## Density, band gap and volume per atom computed for crystals that contain gallium

For 6 crystals that contain gallium, the density, band gap and volume per atom were calculated at the LDA level using CP2K. The results are collected in the following table. It is known that LDA usually gives band gaps smaller than those measured.

| crystal | density (g/cm³) | band gap (eV) | volume per atom (Å³) |
|---|---|---|---|
| GaInBi2 (P-4m2) | 7.5 | 0.00 | 33.52 |
| AlGa5Sb6 (P31m) | 5.5 | 0.16 | 27.86 |
| GaInAs2 (I-42d) | 5.6 | 0.00 | 24.79 |
| GaAlSb2 (R-3m) | 6.2 | 0.00 | 22.79 |
| Ga3AsP2 (I-4m2) | 4.7 | 1.24 | 20.51 |
| CaGa2 (P6/mmm) | 4.9 | 0.00 | 20.48 |

Reading down the density column, the highest value is that of GaInBi2, 7.5 g/cm³, and the lowest value is that of Ga3AsP2, 4.7 g/cm³. Crystals with a larger volume per atom tend to have a higher density as well.

The trend does not hold for every pair. AlGa5Sb6 has the larger volume per atom (27.86 Å³ against 22.79 Å³), yet its density is lower than that of GaAlSb2 (5.5 g/cm³ against 6.2 g/cm³). Recall that density = (mean atomic mass) / (volume per atom). For masses in u and volumes in Å³, the factor 1.6605 converts the result to g/cm³.